Table of transverse speed of sound and volume per atom for crystals that contain indium

Each row gives one of 11 crystals that contain indium, with the transverse speed of sound and volume per atom calculated with PBE in the unnamed plane-wave code.

| crystal | structure | transverse speed of sound (km/s) | volume per atom (Å³) |
|---|---|---|---|
| Al3GaIn4O12 | R3 | 3.7 | 10.78 |
| InAsO4 | Cmmm | 3.4 | 11.50 |
| AlGaIn2O6 | Pm | 3.6 | 11.60 |
| In2PO5 | P-1 | 2.8 | 13.13 |
| In3O4 | Fd-3m | 2.3 | 14.77 |
| InBAsP | P-4m2 | 2.8 | 19.38 |
| YIn3 | Cu3Au type | 1.9 | 25.18 |
| In2CuAgSe4 | I-4 | 1.8 | 27.12 |
| Ga3InSb4 | Amm2 | 2.2 | 31.62 |
| AlGaIn2Sb4 | Cm | 2.1 | 33.14 |
| GaIn4Bi5 | I-4m2 | 1.4 | 38.88 |

A higher transverse speed of sound mostly goes with a smaller volume per atom. Ga3InSb4 has a higher transverse speed of sound than YIn3 (2.2 km/s against 1.9 km/s). Its volume per atom, at 31.62 Å³, is nevertheless larger than the 25.18 Å³ of YIn3. The highest transverse speed of sound is found for Al3GaIn4O12 and the lowest for GaIn4Bi5, with 3.7 km/s and 1.4 km/s.